### Surface energy and work function: values for films that contain carbon

The table below gives the surface energy and work function of 13 films that contain carbon, all calculated with PBE in CP2K.

```
crystal         crystal structure    film  surface energy (J/m²)  work function (eV)
Ge3C(11-20)                   R3m   5.5 Å                   0.64                 4.6
NbSiGeC(11-20)               P3m1   3.7 Å                   1.22                 3.4
Zr2HfCN2(110)                I4mm   6.9 Å                   1.53                 2.8
ZrTa4C5(010)                 Immm   9.0 Å                   1.57                 3.5
TaNbC2(110)                P4/mmm   6.7 Å                   1.58                 3.6
Hf3TiCN3(110)                P4mm   4.5 Å                   1.61                 2.6
TiC(001)                rock salt   6.4 Å                   1.74                 4.5
ZrHfC2(110)                P4/mmm   9.4 Å                   1.79                 4.2
Nb3CN2(11-20)               P-6m2   9.0 Å                   2.78                 4.1
TaNbCN(010)                    Cm   6.0 Å                   2.80                 4.2
Nb3VC2(11-20)                P3m1   9.3 Å                   2.86                 3.3
HfWC(11-20)                  P3m1   6.2 Å                   3.01                 3.4
ZrTa2C3(001)                 Immm  14.5 Å                   3.76                 4.4
```

Of the crystals listed, Ge3C(11-20) has the largest work function, at 4.6 eV, and Hf3TiCN3(110) the smallest, at 2.6 eV. Across the table, the work function does not follow the surface energy in any evident way. Close agreement in surface energy between TaNbC2(110) and Hf3TiCN3(110) (1.58 J/m² against 1.61 J/m²) is not matched in work function, where the values are 3.6 eV and 2.6 eV.